## Table of crystals that contain silicon with volume per atom and density

I computed volume per atom and density for 9 crystals that contain silicon with r2SCAN, using VASP 6.6.1. The results are in the table.

```
crystal              volume per atom (Å³)  density (g/cm³)
ZrV2Si2 (I4/mmm)                    15.24             5.43
Co3Si (P6_3/mmc)                    10.13             8.40
Si7Sn (R3)                          19.71             3.32
HfSi3O8 (C2/m)                       8.85             6.11
Zr3Hf3Si2O16 (F222)                 10.45             7.42
ScSi4Sn3 (Pm-3m)                    22.04             4.84
ZnCdSiO4 (Imma)                     10.79             5.93
CoNi4Si10 (C2/m)                    12.78             4.98
Ni5Pt3Si2Ge2 (P3m1)                 13.25            11.28
```

Crystals with a larger volume per atom mostly have a lower density. Compare Ni5Pt3Si2Ge2 and HfSi3O8. The volume per atom of Ni5Pt3Si2Ge2 is larger (13.25 Å³ against 8.85 Å³), but its density, 11.28 g/cm³, is higher than that of HfSi3O8, 6.11 g/cm³.

I note that Ni5Pt3Si2Ge2 has the larger volume per atom and still the higher density. The reason is the mass of its atoms, 90.01 u on average compared with 32.56 u for HfSi3O8. The density is highest for Ni5Pt3Si2Ge2, with 11.28 g/cm³, and lowest for Si7Sn, with 3.32 g/cm³.

Calculations of this kind do not show whether all of these crystals can be made. Some exist only on paper.